A table of crystals that contain thallium: entropy at 298 K, Grüneisen parameter and volume per atom

Here are 7 crystals that contain thallium, each with its entropy at 298 K, Grüneisen parameter and volume per atom as calculated using PBEsol in VASP.

```
crystal      structure  entropy at 298 K (J/(K·mol of atoms))  Grüneisen parameter at 300 K  volume per atom (Å³)
CaTl         CsCl type                                   48.0                          1.56                27.947
LiTlGe    half-Heusler                                   39.1                          1.39                22.111
Sc3TlC           Pm-3m                                   27.7                          1.34                18.257
TlSbTe2           R-3m                                   52.7                          1.72                32.381
YTlS2             R-3m                                   38.8                          1.68                25.039
Mg4TlAg3         Im-3m                                   40.9                          2.19                18.885
Y2TlAg         Heusler                                   49.1                          1.64                24.670
```

No crystal in the table has a volume per atom above that of TlSbTe2, which comes to 32.381 Å³, and none falls below that of Sc3TlC, at 18.257 Å³. A larger volume per atom tends to go with a higher entropy at 298 K in this table. The trend is not without exceptions. The volume per atom of YTlS2 is larger than that of Mg4TlAg3, 25.039 Å³ compared with 18.885 Å³, but the entropy at 298 K of YTlS2 is lower: 38.8 J/(K·mol of atoms) against 40.9 J/(K·mol of atoms). A similar volume per atom need not mean a similar entropy at 298 K. YTlS2 and Y2TlAg are all but level on volume per atom, at 25.039 Å³ and 24.670 Å³, but their entropy at 298 K comes to 38.8 J/(K·mol of atoms) and 49.1 J/(K·mol of atoms) respectively.